Here are 9 point defects in crystals that contain germanium with their outward shift of the neighbours and maximum shift of a host atom. The values come from PBEsol calculations run in VASP 6.6.1.

| crystal | crystal structure | defect | mean outward shift of neighbours (Å) | max. shift of a host atom (Å) |
|---|---|---|---|---|
| Si3GeO8 | C2/m | Ge-on-Si antisite (site 2 of 2), cell of 36 atoms | 0.070 | 0.1 |
| Li2CdGe2Sn | R3m | Cd vacancy, cell of 23 atoms | -0.049 | 0.3 |
| SiGeSn2 | P-4m2 | Si-on-Ge antisite, +0.5% biaxial strain in the (001) plane, cell of 32 atoms | -0.034 | 0.0 |
| LiPd2Ge | Heusler | Pd vacancy, cell of 31 atoms | -0.147 | 0.3 |
| Si11Ge | Pmm2 | Si vacancy (site 5 of 7), cell of 23 atoms | -0.227 | 0.4 |
| BaSrGe2O6 | P4/mmm | Ge-on-Sr antisite, cell of 40 atoms | 0.012 | 0.1 |
| GeSn2Te2Se | P3m1 | Ge-on-Se antisite, cell of 24 atoms | -0.118 | 0.2 |
| Si3Ge2C | I-4m2 | C-on-Ge antisite, cell of 30 atoms | -0.355 | 0.4 |
| SiGeSn2O8 | P2/m | Sn-on-Si antisite, cell of 48 atoms | 0.201 | 0.2 |

As a rule, a larger outward shift of the neighbours goes along with a smaller maximum shift of a host atom in this table, though it doesn't hold for every pair. The Sn-on-Si antisite in SiGeSn2O8 doesn't fit that tendency. Its outward shift of the neighbours is larger than that of the Si-on-Ge antisite in SiGeSn2 (0.201 Å against -0.034 Å), yet its maximum shift of a host atom is larger (0.2 Å against 0.0 Å). The largest outward shift of the neighbours here belongs to the Sn-on-Si antisite in SiGeSn2O8, at 0.201 Å. The smallest outward shift of the neighbours belongs to the C-on-Ge antisite in Si3Ge2C, at -0.355 Å.